**Distance to the site's neighbours and change in volume per atom of point defects in crystals that contain zinc**

UPET calculations with PET-OMat-S gave the distance to the site's neighbours and change in volume per atom of the 16 point defects in crystals that contain zinc set out in the table.

```
crystal     crystal structure                                                             defect  mean distance to neighbours (Å)  change in volume (%)
ZnO                  P4_2/mnm                                                           6.25% Cu                            2.011                  -0.2
InGaZnO4                  R3m                                         Hg-doped, cell of 28 atoms                            2.180                   3.6
MgZn2O3                    Cm                                         Cu-doped, cell of 36 atoms                            2.018                  -0.2
Li6ZnO4              P4_2/nmc                                         Cu-doped, cell of 44 atoms                            2.019                  -0.2
MgZnCu                   Imma                                                           8.33% Cd                            3.012                   0.2
ZnHgS2                    R3m                                         Sb-doped, cell of 28 atoms                            2.675                   3.0
MgZn2CdO4                Amm2                                         Mn-doped, cell of 32 atoms                            2.085                   0.7
MgZn2             cubic Laves                                         Ga-doped, cell of 24 atoms                            2.643                   0.8
Zn7HgTe8                   Pm                                                            14.3% B                            2.442                  -3.9
Mg5ZnO6                  C2/m                                                           6.67% Au                            2.294                   3.3
ZnGeAs2                 I-42d                      25% Ag, +3% biaxial strain in the (001) plane                            2.547                   0.5
Zn2SeS                    R3m                                                            14.3% P                            2.316                   0.5
Gd2Zn6Ge3               P-62m                                                           16.7% Li                            2.635                  -1.0
NaZnP                  P4/nmm  Li-doped, +3% biaxial strain in the (001) plane, cell of 24 atoms                            2.563                  -0.1
Zn7TeSe2S4                R3m                                         In-doped, cell of 42 atoms                            2.627                   1.8
ZnIn2S4                spinel                                         Cu-doped, cell of 28 atoms                            2.368                  -0.4
```

Change in volume per atom runs from -3.9 % for Zn7HgTe8 with 14.3% B up to 3.6 % for Hg-doped InGaZnO4. In this table there is no clear relation between change in volume per atom and distance to the site's neighbours.